## Computed volume per atom, minimum optical phonon frequency, Debye temperature and longitudinal speed of sound for crystals of space group Pmm2

Using PET-OMAD-S in UPET, we computed the volume per atom, minimum optical phonon frequency, Debye temperature and longitudinal speed of sound of 10 crystals of space group Pmm2. The table summarizes what came out.

| crystal | volume per atom (Å³) | min. optical phonon at Γ (cm⁻¹) | elastic Debye temperature (K) | longitudinal speed of sound (km/s) |
|---|---|---|---|---|
| TaVN2 | 9.6 | 232 | 677 | 7.261 |
| Si2SnC | 17.4 | 127 | 328 | 5.614 |
| BeCdSeS | 20.4 | 83 | 302 | 4.740 |
| TiTa2MoSi4 | 15.0 | 82 | 341 | 5.389 |
| LiScTeS | 21.7 | 80 | 338 | 4.899 |
| TaNb3P4 | 15.5 | 76 | 469 | 6.331 |
| Al6Sb3AsP2 | 24.9 | 50 | 334 | 5.337 |
| Ga6Sb3AsP2 | 24.5 | 42 | 285 | 4.427 |
| In6Sb3AsP2 | 30.2 | 32 | 214 | 3.786 |
| ZrTiMo2Si4 | 15.5 | 25 | 446 | 6.351 |

- In most rows, a higher longitudinal speed of sound is paired with a higher Debye temperature. Treat this as a tendency, not a rule.
- A counterexample: Si2SnC (longitudinal speed of sound 5.614 km/s, Debye temperature 328 K) and LiScTeS (longitudinal speed of sound 4.899 km/s, Debye temperature 338 K). The longitudinal speed of sound of Si2SnC is higher, yet its Debye temperature is lower.
- The Debye temperature spans a range from 214 K for In6Sb3AsP2 up to 677 K for TaVN2.